The table below gives the formation energy, density of states near the Fermi level and volume per atom of 7 crystals that contain cobalt, as calculated with PBE in VASP.

| crystal | formation energy (eV/atom) | DOS within 0.2 eV of the Fermi level (states/eV per atom) | volume per atom (Å³) |
|---|---|---|---|
| CoNi3B2 (Fmm2) | -0.26 | 0.73 | 8.7 |
| Co4GeP (P-6m2) | -0.19 | 0.91 | 11.0 |
| Co3Ni4Cu (P4mm) | 0.03 | 1.22 | 11.0 |
| Co2Ir (C2/m) | 0.05 | 1.44 | 12.3 |
| CoNi2IrSi4 (Pm) | -0.56 | 0.37 | 12.8 |
| Mn3CoNiPd (P4mm) | -0.08 | 0.48 | 13.2 |
| Hf4CoCu (C2/m) | -0.19 | 0.77 | 18.3 |

- Taken as a whole, the table shows a higher density of states near the Fermi level for crystals whose formation energy is higher.
- Compare Mn3CoNiPd and Co4GeP: the formation energy is higher for Mn3CoNiPd (-0.08 eV/atom against -0.19 eV/atom), whereas the density of states near the Fermi level of Mn3CoNiPd is lower (0.48 states/eV per atom against 0.91 states/eV per atom). This does not follow the tendency.
- Of the crystals listed, 4 contain nickel. Their mean density of states near the Fermi level is 0.70 states/eV per atom, compared with 1.04 states/eV per atom for the others.
- At the upper end of the range in density of states near the Fermi level stands Co2Ir, with 1.44 states/eV per atom. At the lower end stands CoNi2IrSi4, with 0.37 states/eV per atom.

PBE usually gives volumes slightly larger than measured ones, and hence densities that are slightly too low.